For 13 crystals of two elements I have computed the density and volume per atom with rev-vdW-DF2, using VASP. The results are collected in the table below. Unlike the other columns, the mean atomic mass requires no calculation of the kind described here, since it is fixed by the formula.

\begin{tabular}{lrrrr}
\hline
crystal & structure & density (g/cm³) & volume per atom (Å³) & mean atomic mass (u) \\
\hline
H2O & I4\_1/amd & 1.6 & 6.129 & 6 \\
H2O & P4\_2nm & 1.6 & 6.124 & 6 \\
TiS2 & R-3m & 3.0 & 20.531 & 37 \\
ZnCl2 & R-3m & 3.6 & 21.233 & 45 \\
SnBr2 & CdI2 type & 4.5 & 33.986 & 93 \\
GeSe & P3m1 & 4.9 & 25.931 & 76 \\
YB2 & P6/mmm & 5.1 & 11.975 & 37 \\
Ni3S2 & R32 & 6.0 & 13.242 & 48 \\
In3Te4 & C2/m & 6.5 & 31.141 & 122 \\
NbTe2 & CdI2 type & 7.3 & 26.422 & 116 \\
MoTe2 & P2\_1/m & 7.6 & 25.489 & 117 \\
ZnCu & CsCl type & 8.4 & 12.780 & 64 \\
Mn3Ge & Pm-3n & 8.6 & 11.427 & 59 \\
\hline
\end{tabular}

On the whole, crystals with a larger volume per atom also have a higher mean atomic mass, although the rule is not without exceptions. Consider TiS2 and Mn3Ge. The volume per atom is 20.531 Å³ for TiS2 and 11.427 Å³ for Mn3Ge, so TiS2 has the larger volume per atom. Its mean atomic mass, however, is lower: 37 u, as against 59 u. Of the crystals in the table, SnBr2 has the largest volume per atom, 33.986 Å³, and H2O (P4_2nm) the smallest, 6.124 Å³.